**Calculated density, mean nearest-neighbour distance and effective electron mass of crystals of space group I4/mmm**

The density, mean nearest-neighbour distance and effective electron mass given below for 8 crystals of space group I4/mmm were obtained from PBE calculations performed with VASP.

| crystal | density (g/cm³) | mean nearest-neighbour distance (Å) | electron mass (mₑ) |
|---|---|---|---|
| Li2Nb2CdO7 | 4.927 | 2.04 | 0.45 |
| Sr3Hf2O7 | 6.775 | 2.20 | 0.51 |
| BaSr2Hf4PbO12 | 8.248 | 2.24 | 0.80 |
| Ba3Sn2O7 | 6.611 | 2.26 | 0.34 |
| BaS2 | 3.638 | 2.49 | 0.54 |
| Cs2InCuBr6 | 4.376 | 2.82 | 1.03 |
| Li4AgI5 | 4.591 | 3.00 | 0.82 |
| Cs3Na2Br5 | 3.277 | 3.27 | 0.41 |

The density ranges from 3.277 g/cm³ for Cs3Na2Br5 to 8.248 g/cm³ for BaSr2Hf4PbO12. Crystals with a higher density generally have a smaller mean nearest-neighbour distance, although the trend is not without exceptions. A comparison of BaSr2Hf4PbO12 and Li2Nb2CdO7 runs against this tendency. BaSr2Hf4PbO12 has the higher density of the two (8.248 g/cm³ against 4.927 g/cm³), while its mean nearest-neighbour distance (2.24 Å) is larger than that of Li2Nb2CdO7 (2.04 Å). Of the crystals listed, 4 contain oxygen. Their density averages 6.640 g/cm³, whereas the remaining crystals average 3.971 g/cm³.